**Table of crystals of space group P-6m2 that contain ruthenium with computed density and volume per atom**

For 6 crystals of space group P-6m2 that contain ruthenium, we calculated density and volume per atom with r2SCAN+rVV10 as implemented in VASP, and the results are collected below. The mean atomic mass column is not a result of the calculations but follows from the formula.

| crystal | density (g/cm³) | volume per atom (Å³) | mean atomic mass (u) |
|---|---|---|---|
| NiIrRu2 | 14.414 | 13.05 | 113.26 |
| NiPtRu2 | 14.242 | 13.29 | 113.98 |
| IrRu | 17.593 | 13.84 | 146.64 |
| Ru3Si2 | 8.210 | 14.54 | 71.88 |
| Al2Ru3 | 7.737 | 15.33 | 71.43 |
| Ru3Ge2 | 9.683 | 15.38 | 89.69 |

If you compare crystals two at a time, the one with the higher density mostly has the smaller volume per atom. The tendency does not hold for IrRu and NiIrRu2. The density is 17.593 g/cm³ for IrRu and 14.414 g/cm³ for NiIrRu2, while the volume per atom is 13.84 Å³ and 13.05 Å³ respectively, so the volume per atom of IrRu is larger. Although the atoms of IrRu take up more room than those of NiIrRu2, IrRu is the denser of the two. This comes down to mean atomic mass: 146.64 u for IrRu against 113.26 u for NiIrRu2.